Maximum gap near the Fermi level and distance to the site's neighbours: results for point defects in crystals that contain oxygen

This table covers 9 point defects in crystals that contain oxygen. Listed are maximum gap near the Fermi level and distance to the site's neighbours, calculated at the r2SCAN level with VASP 6.6.1.

| crystal | crystal structure | defect | max. gap near the Fermi level (eV) | mean distance to neighbours (Å) |
|---|---|---|---|---|
| Al3GaO6 | R3 | 16.7% Sn | 2.56 | 2.204 |
| HfSnO4 | Cmmm | Si-doped, cell of 24 atoms | 3.11 | 1.854 |
| BaZrO3 | cubic perovskite | 12.5% Ta | 3.52 | 2.025 |
| Mg3In2SiO8 | Cm | F-doped, cell of 28 atoms | 2.04 | 1.917 |
| Ta2O5 | Cmmm | 20% H | 2.59 | 1.861 |
| AgSbO3 | Fd-3m | P-doped, cell of 40 atoms | 0.59 | 1.730 |
| NaCaBO3 | C2/c | 16.7% Cl | 2.51 | 1.961 |
| MgZn2CdO4 | Pm | 12.5% N | 0.50 | 2.071 |
| MgZnO2 | P3m1 | 25% Al | 2.53 | 1.799 |

BaZrO3 with 12.5% Ta has the largest maximum gap near the Fermi level, 3.52 eV, and MgZn2CdO4 with 12.5% N the smallest, 0.50 eV. In this table, maximum gap near the Fermi level and distance to the site's neighbours show no clear relation.